I calculated the net spin moment per atom, formation energy and volume per atom of 16 crystals that contain gadolinium with PBE+U in VASP, and the results are in the table below. I added the mean atomic mass for comparison. It comes from the formula, not from the calculations.

```
crystal      structure  mean atomic mass (u)  net moment per atom (μB)  formation energy (eV/atom)  volume per atom (Å³)
GdAg3P3           Cmcm                    82                       0.0                       -0.18                  21.2
BaGd2Ta2O9        Aea2                    68                       0.0                       -3.57                  14.5
BaGd2B18        P4/mmm                    31                       0.0                       -0.43                  10.3
Gd2NCl3           Pbcn                    72                       0.0                       -2.48                  23.1
Gd2Mn2O5          Pbam                    56                       0.0                       -2.88                  14.4
Gd4Pd3Bi8        P-4m2                   175                       0.0                       -0.61                  27.4
Gd2CuGe2O8          Cm                    50                       0.0                       -2.68                  12.8
Gd2INCl2          Pbcn                    88                       0.0                       -2.19                  28.2
Gd4MgGa12        Im-3m                    88                       0.0                       -0.49                  20.2
Rb5GdMo4O16       P2/m                    47                       0.3                       -2.41                  18.9
Gd5Sb2BrO10       C2/m                    71                       0.4                       -3.19                  16.4
GdGa4Fe9B       I4/mcm                    63                       0.6                       -0.19                  13.6
Sr2GdAs2P4      P2_1/c                    67                       0.8                       -0.74                  24.4
SrGdCuSe3         Pnma                    91                       1.2                       -1.78                  25.4
Gd4CoCuO8         Cmmm                    63                       2.1                       -2.90                  12.7
Gd5NiBi3      P6_3/mcm                   164                       4.2                       -0.69                  27.9
```

Knowing the mean atomic mass of one of these crystals doesn't tell you much about its formation energy. For the 6 crystals that contain oxygen, the average formation energy is -2.94 eV/atom. For all the others it is -0.98 eV/atom.